**Mean nearest-neighbour distance, band gap and electron affinity of films with (10-10) faces that contain tellurium**

The table lists the mean nearest-neighbour distance, band gap and electron affinity of 18 films with (10-10) faces that contain tellurium, calculated with PBEsol in VASP.

| crystal | crystal structure | film | mean nearest-neighbour distance (Å) | band gap (eV) | electron affinity (eV) |
|---|---|---|---|---|---|
| Zn3Te2O(10-10) | – | 11 Å, O at the surface | 2.3043 | 0.62 | 4.44 |
| Zn2TeS(10-10) | – | 7 Å, S at the surface | 2.3586 | 1.79 | 4.06 |
| Zn2TeSe(10-10) | – | 7 Å, Se at the surface | 2.4387 | 1.84 | 3.87 |
| Zn3Te2Se(10-10) | – | 11 Å, Se at the surface | 2.5008 | 1.51 | 3.92 |
| Cd3Hg3TeSe2S3(10-10) | P31m | 6.4 Å | 2.5163 | 1.48 | 4.24 |
| ZnTe(10-10) | P6_422 | 9.9 Å | 2.6033 | 0.91 | 3.93 |
| PtTe2(10-10) | CdI2 type | 3.5 Å | 2.6178 | 0.40 | 4.30 |
| Cd4TeSe3(10-10) | – | 15 Å, Te at the surface | 2.6379 | 0.58 | 4.51 |
| Cd3Te2S(10-10) | – | 12 Å, S at the surface | 2.6390 | 1.02 | 4.50 |
| Cd3TeSe2(10-10) | – | 11 Å, Te at the surface | 2.6408 | 0.74 | 4.34 |
| Mg3Zn2CdTe6(10-10) | P31m | 6.7 Å | 2.6498 | 2.28 | 3.39 |
| MgZnCdTe3(10-10) | P6_3mc | 3.9 Å | 2.6539 | 2.01 | 3.38 |
| Mg6Te5Se(10-10) | P-3m1 | 3.6 Å | 2.6554 | 0.41 | 4.11 |
| MgTe(10-10) | wurtzite | 4.0 Å | 2.7205 | 2.87 | 2.97 |
| HgTe(10-10) | P3_121 | 10.4 Å | 2.7398 | 0.35 | 4.51 |
| Sn3Te2Se(10-10) | P-3m1 | 7.6 Å | 2.8776 | 0.40 | 4.45 |
| LiSbTe2(10-10) | P-3m1 | 11.1 Å | 2.8937 | 0.74 | 4.23 |
| SnPb2Te2Se(10-10) | P-3m1 | 11.5 Å | 2.9761 | 0.30 | 4.10 |

On the whole, the band gap and the electron affinity move in opposite directions, with a larger band gap mostly matching a smaller electron affinity. The tendency does not hold for Cd3Te2S(10-10) and SnPb2Te2Se(10-10). Although Cd3Te2S(10-10) has a larger band gap, 1.02 eV compared with 0.30 eV, its electron affinity of 4.50 eV is larger than the 4.10 eV of SnPb2Te2Se(10-10). Averaged over the 4 crystals that contain magnesium, the electron affinity is 3.46 eV, against 4.24 eV for the rest.